### Lattice parameter a, minimum direct gap and density in a set of crystals of space group P2

Below are 9 crystals of space group P2. Their lattice parameter a, minimum direct gap and density come from PBE+D3(BJ) calculations carried out in VASP 6.6.1.

```
crystal    a (Å)  minimum direct gap (eV)  density (g/cm³)
HfTiI8      6.89                     1.10             5.42
HfTiBr8     6.39                     1.82             4.67
ZrTiSn2S8   5.74                     0.28             4.06
LuTaCl8     6.19                     2.01             3.90
HfSnCl8     6.18                     2.43             3.52
LaTaCl8     5.96                     2.17             3.44
YTaCl8      6.23                     2.07             3.29
ScTaCl8     6.12                     2.14             3.20
TaGaCl8     5.69                     2.80             3.19
```

The minimum direct gap and the density tend to move in opposite directions: a larger minimum direct gap usually means a lower density. HfSnCl8 and YTaCl8 go against this tendency: HfSnCl8 has the larger minimum direct gap (2.43 eV against 2.07 eV), yet its density, 3.52 g/cm³, is higher than that of YTaCl8, 3.29 g/cm³. One element descends its group in the series ScTaCl8 3.20 g/cm³, YTaCl8 3.29 g/cm³, LaTaCl8 3.44 g/cm³, and the density becomes larger at each step.